### Change in volume per atom and distance to the site's neighbours of manganese-doped crystals

The change in volume per atom and distance to the site's neighbours given here for 15 manganese-doped crystals are results of SevenNet-l3i5 calculations run in SevenNet 0.13.0.

<table>
<tr><th>crystal</th><th>crystal structure</th><th>defect</th><th>change in volume (%)</th><th>mean distance to neighbours (Å)</th></tr>
<tr><td>MgZn4CdO6</td><td>Pmm2</td><td>Mn-doped, cell of 24 atoms</td><td>1.07</td><td>2.07</td></tr>
<tr><td>TiN</td><td>rock salt</td><td>Mn-doped, cell of 32 atoms</td><td>-0.18</td><td>2.14</td></tr>
<tr><td>Ti3Au</td><td>Pm-3n</td><td>Mn-doped, cell of 32 atoms</td><td>-0.41</td><td>2.95</td></tr>
<tr><td>Au</td><td>fcc</td><td>Mn-doped, cell of 27 atoms</td><td>-0.76</td><td>2.90</td></tr>
<tr><td>Cu2ZnSnSe4</td><td>I-4</td><td>Mn-doped, +2.4% biaxial strain in the (001) plane, cell of 32 atoms</td><td>0.95</td><td>2.52</td></tr>
<tr><td>TiAl3</td><td>C2/m</td><td>Mn-doped, cell of 24 atoms</td><td>-2.54</td><td>2.76</td></tr>
<tr><td>ZrTaC2</td><td>P4/mmm</td><td>Mn-doped, cell of 32 atoms</td><td>-0.86</td><td>2.26</td></tr>
<tr><td>B</td><td>R-3m</td><td>Mn-doped, cell of 48 atoms</td><td>0.58</td><td>2.09</td></tr>
<tr><td>CoNiSi4</td><td>R-3m</td><td>Mn-doped, cell of 24 atoms</td><td>0.09</td><td>2.35</td></tr>
<tr><td>VRh</td><td>P4/mmm</td><td>Mn-doped, cell of 32 atoms</td><td>-0.34</td><td>2.67</td></tr>
<tr><td>NbSnS2</td><td>P6_3/mmc</td><td>Mn-doped, cell of 32 atoms</td><td>-1.98</td><td>2.61</td></tr>
<tr><td>WN</td><td>WC type</td><td>Mn-doped, cell of 36 atoms</td><td>0.09</td><td>2.25</td></tr>
<tr><td>CoNi3Si4</td><td>R3</td><td>Mn-doped, cell of 32 atoms</td><td>0.18</td><td>2.38</td></tr>
<tr><td>Fe3Ge</td><td>P6_3/mmc</td><td>Mn-doped, cell of 24 atoms</td><td>-0.03</td><td>2.56</td></tr>
<tr><td>Ni20Sn3B6</td><td>Fm-3m</td><td>Mn-doped, cell of 29 atoms</td><td>0.54</td><td>2.12</td></tr>
</table>

The distance to the site's neighbours tends to fall as the change in volume per atom rises across the table. Mn-doped Cu2ZnSnSe4 has a larger change in volume per atom than Mn-doped TiN, 0.95 % against -0.18 %. Its distance to the site's neighbours is nevertheless larger, 2.52 Å against 2.14 Å. Among these crystals, the distance to the site's neighbours is largest for Mn-doped Ti3Au (2.95 Å) and smallest for Mn-doped MgZn4CdO6 (2.07 Å).